We calculated the effective electron mass, band gap and formation energy of 7 crystals that contain calcium with PBEsol, using VASP 6.6.1. The results are summarized in the table.

| crystal | electron mass (mₑ) | band gap (eV) | formation energy (eV/atom) |
|---|---|---|---|
| CaZnHgTe3 (P3m1) | 0.058 | 0.40 | -0.5644 |
| BaCa2PbBiSbS (I4mm) | 0.283 | 0.32 | -1.0248 |
| CaHfO2 (R3m) | 0.778 | 0.35 | -2.6060 |
| Ca2ZrSnO6 (Pmm2) | 0.411 | 2.65 | -2.7610 |
| Ca2LaNbO6 (Fm-3m) | 0.571 | 2.97 | -2.8305 |
| SrCaO2 (Pnma) | 0.405 | 3.09 | -2.8437 |
| CaZrTiPbO6 (F-43m) | 0.631 | 2.50 | -2.8449 |

The band gap ranges from 0.32 eV for BaCa2PbBiSbS to 3.09 eV for SrCaO2. In most cases, a crystal whose formation energy is higher has a smaller band gap. For Ca2LaNbO6 and CaZrTiPbO6, the relation is reversed. The formation energy of Ca2LaNbO6 is higher (-2.8305 eV/atom against -2.8449 eV/atom), but its band gap is larger (2.97 eV against 2.50 eV).

With PBEsol, calculated band gaps tend to fall below measured values. Some of these crystals exist only on paper, and calculations of this kind do not show which of them can be made.